**Calculated ionisation energy and net spin moment per atom for single layers**

We calculated ionisation energy and net spin moment per atom for 8 single layers with HSE03 in VASP 6.6.1, and the results are collected in the table below. The crystal structures had been relaxed beforehand with PBEsol.

| crystal | ionisation energy (eV) | net moment per atom (μB) |
|---|---|---|
| CoNiBr4 | 7.05 | 0.83 |
| CrGeTe3 | 5.10 | 0.60 |
| NiSnBr4 | 6.06 | 0.33 |
| MnCl2 | 7.52 | 1.67 |
| CrSiTe3 | 5.16 | 0.60 |
| CrPS4 | 6.44 | 0.50 |
| MgNiBr3Cl | 7.35 | 0.33 |
| CrSnTe3 | 5.03 | 0.60 |

We could not find any clear link between ionisation energy and net spin moment per atom in these results.